The following values of distance to the site's neighbours and change in volume per atom for 7 point defects in crystals that contain cadmium are calculated, not measured. The calculations used PET-OMAD-S as implemented in UPET.

| crystal | crystal structure | defect | mean distance to neighbours (Å) | change in volume (%) |
|---|---|---|---|---|
| CdCu2SnSe4 | I-42m | Al-doped, cell of 32 atoms | 2.415 | −1.85 |
| Cd2TeSe | R3m | S-doped, cell of 28 atoms | 2.569 | −0.90 |
| CdHg3Se4 | P-42m | Mg-doped, −0.5% biaxial strain in the (001) plane, cell of 32 atoms | 2.579 | −0.57 |
| Cd4Te3Se | Pm | Ga-doped, cell of 32 atoms | 2.590 | −0.56 |
| CdSn2As2 | R-3m | 25% Mg | 2.847 | −0.32 |
| ZnCdHg2Te4 | I-4 | Bi-doped, cell of 32 atoms | 3.019 | 2.06 |
| Mg4CdAg5 | P4/mmm | 25% In | 2.937 | 2.23 |

The change in volume per atom and the distance to the site's neighbours tend to go up and down together across the table. Compare Bi-doped ZnCdHg2Te4 and Mg4CdAg5 with 25% In: the distance to the site's neighbours is larger for Bi-doped ZnCdHg2Te4 (3.019 Å as opposed to 2.937 Å), yet the change in volume per atom of Bi-doped ZnCdHg2Te4 is smaller, at 2.06 % against 2.23 %. The largest distance to the site's neighbours here belongs to Bi-doped ZnCdHg2Te4 (3.019 Å), and the smallest to Al-doped CdCu2SnSe4 (2.415 Å). The 4 crystals that contain selenium have a mean distance to the site's neighbours of 2.538 Å. For the remainder the mean is 2.934 Å.